# Computed Fermi velocity and density of states near the Fermi level for a set of crystals of space group P-3m1

For 15 crystals of space group P-3m1, the Fermi velocity and density of states near the Fermi level listed here were obtained from calculations with r2SCAN, carried out in the unnamed plane-wave code. The values of mean atomic mass are taken from the formula of each crystal and were not calculated.

| crystal | mean Fermi velocity (×10⁵ m/s) | mean atomic mass (u) | DOS within 0.2 eV of the Fermi level (states/eV per atom) |
|---|---|---|---|
| NiCuSn2 | 9.026 | 90 | 0.37 |
| LiTiSe2 | 3.147 | 53 | 0.63 |
| ZrVN2 | 3.474 | 43 | 0.40 |
| In2CuAu | 10.331 | 123 | 0.42 |
| InAg3 | 11.267 | 110 | 0.29 |
| ZrTaN2 | 5.107 | 75 | 0.40 |
| Zr2BC | 5.310 | 51 | 0.40 |
| TiAl2 | 3.982 | 34 | 0.88 |
| Ru2W | 3.989 | 129 | 0.87 |
| CuAuSn2 | 11.833 | 124 | 0.31 |
| AuRhSn2 | 8.664 | 134 | 0.42 |
| CoCuSn2 | 5.793 | 90 | 0.60 |
| TaVC2 | 3.602 | 64 | 0.51 |
| AuPdSn2 | 10.187 | 135 | 0.32 |
| CuRh | 3.471 | 83 | 1.07 |

At the upper end of the range in density of states near the Fermi level stands CuRh, with 1.07 states/eV per atom. At the lower end stands InAg3, with 0.29 states/eV per atom. Crystals with a higher Fermi velocity tend, on the whole, to have a lower density of states near the Fermi level. The tendency does not hold for CoCuSn2 and ZrVN2. With a Fermi velocity of 5.793 ×10⁵ m/s, CoCuSn2 lies above ZrVN2 at 3.474 ×10⁵ m/s, yet the density of states near the Fermi level of CoCuSn2 is higher, with 0.60 states/eV per atom against 0.40 states/eV per atom. ZrVN2 and CuRh have nearly the same Fermi velocity (3.474 ×10⁵ m/s and 3.471 ×10⁵ m/s) but clearly different values of density of states near the Fermi level (0.40 states/eV per atom and 1.07 states/eV per atom). Of the crystals listed, 4 contain gold. Their mean density of states near the Fermi level is 0.37 states/eV per atom, compared with 0.58 states/eV per atom for the others.